For 7 crystals that contain gallium, the table shows band gaps. These are results of PBE+D3 calculations run in ABINIT 10.8.3. Geometries come from an earlier relaxation with PBEsol. Mean atomic mass is not a calculated result. It follows from the formula.

\begin{tabular}{lrrr}
\hline
crystal & structure & band gap (eV) & mean atomic mass (u) \\
\hline
AlGaO3 & R3m & 2.7 & 28.9 \\
GaAlN2 & P-4m2 & 2.9 & 31.2 \\
GaAlP2 & Pmc2\_1 & 1.4 & 39.7 \\
GaN & zinc blende & 1.8 & 41.9 \\
Ga2InN3 & I-4m2 & 0.8 & 49.4 \\
GaIn3O6 & R3 & 1.5 & 51.0 \\
AlGaInSb3 & Imm2 & 0.2 & 96.1 \\
\hline
\end{tabular}

At the top of the range in band gap stands GaAlN2, with 2.9 eV. At the bottom stands AlGaInSb3, with 0.2 eV. On the whole, the mean atomic mass is lower where the band gap is larger.

GaAlN2 and AlGaO3 are an exception. The band gap of GaAlN2, 2.9 eV, exceeds that of AlGaO3, 2.7 eV, yet the mean atomic mass of GaAlN2 is higher: 31.2 u against 28.9 u. Taking the 3 crystals that contain indium, the band gap averages 0.8 eV, against 2.2 eV for the remainder.